Calculations with TPSS in VASP gave the formation energy, effective electron mass, minimum direct gap and volume per atom for 6 crystals that contain carbon, which are tabulated below.

| crystal | formation energy (eV/atom) | electron mass (mₑ) | minimum direct gap (eV) | volume per atom (Å³) |
|---|---|---|---|---|
| Al4CO4 (Cmc2_1) | -2.3821 | 0.4 | 4.1 | 12.6 |
| SiCO4 (Imm2) | -1.7499 | 0.7 | 5.9 | 12.6 |
| HfSiC2 (P3m1) | -0.1458 | 0.3 | 1.3 | 13.2 |
| ZrSiC2 (P3m1) | -0.0969 | 0.3 | 0.9 | 13.4 |
| Ga4CO4 (Cmc2_1) | -1.4086 | 0.3 | 2.8 | 14.0 |
| In4CO4 (Cmc2_1) | -0.9181 | 0.2 | 1.1 | 19.2 |

A larger effective electron mass was, as a rule, accompanied by a smaller volume per atom.